Below are the density and volume per atom of 15 crystals that contain zirconium. We calculated them with PBE, using the unnamed plane-wave code. Bear in mind that the mean atomic mass is not a computed value. The formula fixes it.

\begin{tabular}{lrrr}
\hline
crystal & mean atomic mass (u) & density (g/cm³) & volume per atom (Å³) \\
\hline
Zr11Os4 (Fm-3m) & 117.63 & 9.54 & 20.47 \\
ZrTa2C2 (P4/mmm) & 95.43 & 8.20 & 19.34 \\
Zr2SbH (P-6m2) & 76.30 & 7.16 & 17.71 \\
Zr4ZnPd (F-43m) & 89.45 & 7.09 & 20.96 \\
ZrTiGe4 (Amm2) & 71.60 & 6.81 & 17.46 \\
Zr2C (P4\_2/mnm) & 64.82 & 6.27 & 17.16 \\
Zr7B (P-3m1) & 81.17 & 6.22 & 21.68 \\
Zr2TiC3 (P-3m1) & 44.39 & 6.09 & 12.11 \\
ZrO2 (P4\_2/nmc) & 41.07 & 5.91 & 11.55 \\
ZrTi2C3 (P-3m1) & 37.17 & 5.54 & 11.15 \\
ZrC (zinc blende) & 51.62 & 5.20 & 16.49 \\
ZrPd3Ge2 (P6/mmm) & 92.62 & 4.79 & 32.10 \\
ZrSi2 (I-4m2) & 49.13 & 4.21 & 19.40 \\
Ca3ZrN3 (R3m) & 36.21 & 3.66 & 16.42 \\
MgZrH4 (I4/mmm) & 19.93 & 3.51 & 9.44 \\
\hline
\end{tabular}

Crystals with a higher density tend to have a higher mean atomic mass as well. The rule is not strict. Compare Zr2C and ZrPd3Ge2. Zr2C has the higher density, 6.27 g/cm³ against 4.79 g/cm³. But its mean atomic mass, 64.82 u, is lower than the 92.62 u of ZrPd3Ge2. Density is mean atomic mass divided by volume per atom. For ZrPd3Ge2 the volume per atom is 32.10 Å³, and for Zr2C it is 17.16 Å³. So ZrPd3Ge2 is less dense, even with its heavier atoms. Likewise, compare ZrTi2C3 with ZrSi2. With 5.54 g/cm³, ZrTi2C3 has the higher density, while ZrSi2 has 4.21 g/cm³. Still, the mean atomic mass of ZrTi2C3 is lower: 37.17 u, whereas ZrSi2 has 49.13 u. Why is ZrSi2 less dense than ZrTi2C3, despite heavier atoms? Each atom takes up 19.40 Å³, against 11.15 Å³. The extra room outweighs the extra mass. Density is mass per atom divided by volume per atom.